**Computed band gap and volume per atom for crystals of space group R3m**

The band gap and volume per atom reported here for 8 crystals of space group R3m are calculated values. They were obtained with VASP, using PBE+D3(BJ). The mean atomic mass is given for reference and is derived from the chemical formula alone.

\begin{tabular}{lrrr}
\hline
crystal & mean atomic mass (u) & band gap (eV) & volume per atom (Å³) \\
\hline
Bi7Sb & 198.08 & 0.7 & 34.0 \\
WSe2 & 113.93 & 1.0 & 20.1 \\
AlTlTeO2 & 78.19 & 0.0 & 16.8 \\
MoS2 & 53.36 & 0.8 & 17.2 \\
CoO & 37.47 & 0.1 & 11.1 \\
BN & 12.41 & 4.2 & 8.9 \\
PH12C6SN3 & 8.23 & 4.2 & 8.9 \\
BH12C3N & 4.29 & 6.4 & 7.8 \\
\hline
\end{tabular}

The band gap ranges from 0.0 eV for AlTlTeO2 to 6.4 eV for BH12C3N. Where the band gap is larger, the mean atomic mass is mostly lower. This trend is not followed by WSe2 and CoO. For WSe2, the band gap is 1.0 eV and the mean atomic mass is 113.93 u, while for CoO they are 0.1 eV and 37.47 u. Thus the band gap of WSe2 is larger, but its mean atomic mass is higher. A mean band gap of 4.9 eV is obtained for the 3 crystals that contain nitrogen, compared with 0.5 eV for the rest.